This table collects 8 crystals of space group P31m together with their effective hole mass, band gap, Young's modulus and formation energy. The values come from calculations with PBEsol, run in Quantum ESPRESSO 7.5. Expect the PBEsol band gaps to be somewhat smaller than measured band gaps.

\begin{tabular}{lrrrr}
\hline
crystal & hole mass (mₑ) & band gap (eV) & Young's modulus (GPa) & formation energy (eV/atom) \\
\hline
MgZn5O6 & 0.59 & 1.130 & 110.60 & -1.68 \\
Al5GaN6 & 0.63 & 3.684 & 293.35 & -1.35 \\
Al2GaB3N6 & 0.83 & 3.837 & 357.21 & -0.90 \\
Al6P5N & 0.43 & 1.414 & 127.44 & -0.66 \\
AlGa3In2N6 & 0.38 & 1.229 & 219.62 & -0.53 \\
Cd6Te5S & 0.17 & 0.569 & 37.97 & -0.40 \\
Ge5SnC6 & 0.44 & 2.163 & 329.95 & 0.45 \\
GeSn5C6 & 0.30 & 1.248 & 238.69 & 0.71 \\
\hline
\end{tabular}

The Young's modulus runs from 37.97 GPa for Cd6Te5S up to 357.21 GPa for Al2GaB3N6. There is a tendency here: a higher Young's modulus usually goes along with a larger band gap.

Here is one case that does not fit: the Young's modulus is 219.62 GPa for AlGa3In2N6 and 127.44 GPa for Al6P5N, while the band gap is 1.229 eV for AlGa3In2N6 and 1.414 eV for Al6P5N, so AlGa3In2N6 has the smaller band gap of the two. We can split the table into two groups: 3 crystals that contain gallium, with a mean Young's modulus of 290.06 GPa, and the rest, with a mean of 168.93 GPa.